The mean nearest-neighbour distance and work function of films with (101) faces that contain ruthenium from calculation

The table lists the mean nearest-neighbour distance and work function of 15 films with (101) faces that contain ruthenium, calculated with PBEsol in the unnamed plane-wave code.

```
crystal,crystal structure,film,mean nearest-neighbour distance (Å),work function (eV)
Zr2Nb6Ru(101),–,"9 Å, Zr at the surface",2.713,3.4
Sc3AuRu2(101),P4/mmm,12.3 Å,2.660,3.4
Hf2Nb6Ru(101),–,"9 Å, Hf at the surface",2.713,3.5
Ti4AlRu5(101),P4/mmm,8.9 Å,2.480,3.7
Nb8Ru(101),I4/mmm,6.1 Å,2.606,3.7
Ta2Nb6Ru(101),–,"9 Å, Ta at the surface",2.648,3.9
Al3CuRu2(101),P4/mmm,11.4 Å,2.496,4.0
TiAl9Co8Ru2(101),–,"11 Å, Ti at the surface",2.417,4.0
Al5CoRu4(101),P4/mmm,11.6 Å,2.493,4.0
Al5Co4Ru(101),P4/mmm,11.2 Å,2.429,4.2
Al9Co8Ru2Ge(101),–,"11 Å, Ge at the surface",2.431,4.4
Al9Co8CuRu2(101),–,"11 Å, Cu at the surface",2.428,4.5
NiRuSi3Ge(101),–,"13 Å, Ge at the surface",2.314,4.5
NiRuSi4(101),P4/mmm,6.4 Å,2.307,5.1
Fe3Ni5Ru2(101),–,"10 Å, Ru at the surface",2.466,5.3
```

The mean nearest-neighbour distance broadly decreases as the work function increases across the table. Compared with TiAl9Co8Ru2(101), Fe3Ni5Ru2(101) has a larger work function (5.3 eV against 4.0 eV) but a larger mean nearest-neighbour distance (2.466 Å against 2.417 Å), contrary to the trend.